All entries in the table come from SCAN calculations in VASP and give the net spin moment per atom and degree of spin polarisation near the Fermi level of 10 crystals that contain nickel. All calculations used structures relaxed beforehand with PBEsol.

| crystal | net moment per atom (μB) | degree of spin polarisation (%) |
|---|---|---|
| SmNiO3 (cubic perovskite) | 1.2 | 99.9 |
| Co2Ni (I4/mcm) | 1.5 | 72.7 |
| NiPtO2 (R-3m) | 0.3 | 69.7 |
| FeNi (R-3m) | 1.7 | 68.3 |
| La2NiO4 (I4/mmm) | 0.2 | 67.1 |
| FeNiB (Ima2) | 0.9 | 58.8 |
| AlFeNi3Pd3 (P-4m2) | 0.7 | 53.6 |
| MnNi5Pt2 (Cmmm) | 1.1 | 46.0 |
| Fe2NiIr (P2/m) | 1.6 | 40.8 |
| CoNiRu (P2_1/m) | 0.8 | 9.5 |

CoNiRu sits at the bottom of the degree of spin polarisation near the Fermi level range with 9.5 %, and SmNiO3 at the top with 99.9 %. The table shows no clear relation between net spin moment per atom and degree of spin polarisation near the Fermi level. Averaged over the 3 crystals that contain oxygen, the degree of spin polarisation near the Fermi level is 78.9 %, against 50.0 % for the rest.